In what follows, 6 crystals that contain aluminium are compared by their transverse speed of sound and formation energy, all calculated with PBE+D3(BJ) in SIESTA 5.4.2.

| crystal | transverse speed of sound (km/s) | formation energy (eV/atom) |
|---|---|---|
| AlGa2In2Sb5 (Imm2) | 2.181 | −0.08 |
| Al4Sb3As (P-43m) | 2.774 | −0.16 |
| Al2SbAs (P3m1) | 2.879 | −0.22 |
| Al4SbAs3 (P-43m) | 3.135 | −0.33 |
| Al2AsP (R3m) | 3.768 | −0.50 |
| AlP (zinc blende) | 4.479 | −0.58 |

Sorted by formation energy, the crystals stand in exactly the reverse of their order by transverse speed of sound, without exception. Of the crystals listed, AlP has the highest transverse speed of sound, 4.479 km/s, and AlGa2In2Sb5 the lowest, 2.181 km/s.